# Films with (001) faces, with calculated mean nearest-neighbour distance, band gap, electron affinity and surface energy

Below are 9 films with (001) faces. For each, the table gives mean nearest-neighbour distance, band gap, electron affinity and surface energy as calculated with PBEsol in VASP.

```
crystal        crystal structure    film  mean nearest-neighbour distance (Å)  band gap (eV)  electron affinity (eV)  surface energy (J/m²)
AlN(001)               rock salt   8.1 Å                                2.010          3.379                    1.51                  1.553
CaS(001)               rock salt  11.3 Å                                2.790          2.301                    2.56                  0.491
Mg2ZnO3(001)                C2/m  11.3 Å                                2.039          1.956                    3.67                  1.437
CaSe(001)              rock salt  14.7 Å                                2.909          2.003                    2.77                  0.432
SiGeO4(001)                   C2   6.3 Å                                1.627          3.009                    5.08                  1.273
CdCl2(001)                  Pnnm   5.8 Å                                2.434          2.534                    4.76                  0.360
LiF(001)               rock salt  10.0 Å                                1.989          6.952                    0.72                  0.352
TaInO4(001)                 P2/c   7.8 Å                                1.936          2.581                    4.04                  1.471
Li9BiSb2(001)               Immm  13.9 Å                                2.753          0.789                    2.92                  0.596
```

LiF(001) has the largest band gap in the table, 6.952 eV. Li9BiSb2(001) has the smallest band gap, 0.789 eV. There is a tendency here. Crystals with a larger band gap usually have a smaller mean nearest-neighbour distance. Compare AlN(001) with TaInO4(001). AlN(001) has the larger band gap (3.379 eV against 2.581 eV), but its mean nearest-neighbour distance is larger (2.010 Å against 1.936 Å).